# Calculated ionisation energy and band gap of films with (100) faces that contain oxygen

For 7 films with (100) faces that contain oxygen, the table gives the ionisation energy and band gap, as calculated with LDA in SIESTA. Structures: relaxed with PBEsol before these calculations.

```
crystal        crystal structure                    film  ionisation energy (eV)  band gap (eV)
Ga2O3(100)                  C2/m                  17.9 Å                   7.351            2.1
Mg3Zn2O5(100)               C2/m                   4.3 Å                   4.272            0.2
MgSiO3(100)                 C2/m                  15.5 Å                   6.783            3.1
CsNa3O2(100)                C2/m                   6.7 Å                   2.261            1.1
HfO2(100)                 Pca2_1                   5.2 Å                   7.613            3.9
Zr3Se2O4(100)                  –  8 Å, Se at the surface                   6.632            1.8
HfVO4(100)                  Cmmm                   6.5 Å                   6.163            0.2
```

In most cases, the crystal with the larger band gap also has the higher ionisation energy. An exception: the band gap of CsNa3O2(100) is larger than that of HfVO4(100) (1.1 eV against 0.2 eV), but its ionisation energy is lower (2.261 eV against 6.163 eV). Range of the ionisation energy: from 2.261 eV for CsNa3O2(100) to 7.613 eV for HfO2(100).